**Crystals with the rock-salt structure: calculated lattice parameter a and bulk modulus**

Table 1 gives calculated values of lattice parameter a and bulk modulus for 13 crystals with the rock-salt structure. The calculations used r2SCAN+rVV10 and were run in VASP 6.6.1.

| crystal | a (Å) | bulk modulus (GPa) |
|---|---|---|
| ZrAs | 5.45 | 129 |
| CdO | 4.71 | 155 |
| CsH | 6.30 | 11 |
| TiAs | 5.17 | 128 |
| ZrSi | 5.39 | 118 |
| TlI | 6.97 | 18 |
| YSb | 6.19 | 65 |
| TiC | 4.33 | 268 |
| HfN | 4.50 | 297 |
| ZrC | 4.71 | 234 |
| InAu | 5.65 | 82 |
| NiO | 4.18 | 224 |
| RbH | 5.95 | 13 |

Crystals with a larger lattice parameter a tend to have a lower bulk modulus. A counterexample is found in HfN and NiO. With 4.50 Å against 4.18 Å, HfN has the larger lattice parameter a. With 297 GPa against 224 GPa, its bulk modulus is still higher than that of NiO. TlI shows the largest lattice parameter a in the table, with 6.97 Å. NiO lies at the other end, with 4.18 Å.